**Crystals of space group P3_121 and their minimum optical phonon frequency, minimum direct gap and lattice parameter a**

For 6 crystals of space group P3_121, the table gives the minimum optical phonon frequency, minimum direct gap and lattice parameter a. These values come from calculations with LDA, carried out in VASP.

| crystal | min. optical phonon at Γ (cm⁻¹) | minimum direct gap (eV) | a (Å) |
|---|---|---|---|
| Se | 135.4 | 0.2 | 3.9417 |
| BPO4 | 88.8 | 7.4 | 4.4369 |
| GaPO4 | 48.9 | 4.8 | 4.8313 |
| SiO2 | 128.8 | 6.0 | 4.8773 |
| AlPO4 | 46.5 | 5.8 | 4.8920 |
| HfO2 | 23.1 | 4.4 | 6.0845 |

If we compare the lattice parameter a with the minimum optical phonon frequency, the one generally rises as the other falls, though not in every case. SiO2 does not fit this tendency: its lattice parameter a is larger than that of BPO4 (4.8773 Å against 4.4369 Å), yet its minimum optical phonon frequency is higher (128.8 cm⁻¹ against 88.8 cm⁻¹). By lattice parameter a alone, GaPO4 (4.8313 Å) and SiO2 (4.8773 Å) are hard to tell apart. Their minimum optical phonon frequencies, 48.9 cm⁻¹ and 128.8 cm⁻¹, are clearly different. The highest minimum optical phonon frequency in the table belongs to Se, at 135.4 cm⁻¹, and the lowest to HfO2, at 23.1 cm⁻¹. If we change only one element and move it down its group, the minimum optical phonon frequency does not change in one direction: BPO4 88.8 cm⁻¹, AlPO4 46.5 cm⁻¹, GaPO4 48.9 cm⁻¹.